Band gap, ionisation energy and electron affinity of films with (010) faces

The following table gives the band gap, ionisation energy and electron affinity of 7 films with (010) faces, as calculated with PBEsol in GPAW. The calculations used structures that had previously been relaxed with r2SCAN.

```
crystal	crystal structure	film	band gap (eV)	ionisation energy (eV)	electron affinity (eV)
CaH2(010)	Pnma	8.8 Å	3.119	4.4	1.33
Si2N2O(010)	Cmc2_1	8.3 Å	3.196	6.3	3.13
BeCd4Te3Se2(010)	Cm	6.5 Å	1.689	5.5	3.83
BiSeI(010)	Pnma	6.3 Å	1.355	5.3	3.93
Si3Sn(010)	Fmm2	4.8 Å, H-capped	1.054	5.0	3.94
Cd3SeS2(010)	Imm2	12.6 Å	1.230	5.9	4.62
Al2GaAsP2(010)	Imm2	5.9 Å	0.376	5.4	5.02
```

- A tendency was apparent for the electron affinity to be smaller in crystals whose band gap was larger.
- This did not hold for Si2N2O(010) and CaH2(010). The band gap of Si2N2O(010), 3.196 eV, exceeded that of CaH2(010), 3.119 eV, but the electron affinity of Si2N2O(010) was larger, at 3.13 eV against 1.33 eV.
- The band gap was largest for Si2N2O(010), at 3.196 eV, and smallest for Al2GaAsP2(010), at 0.376 eV.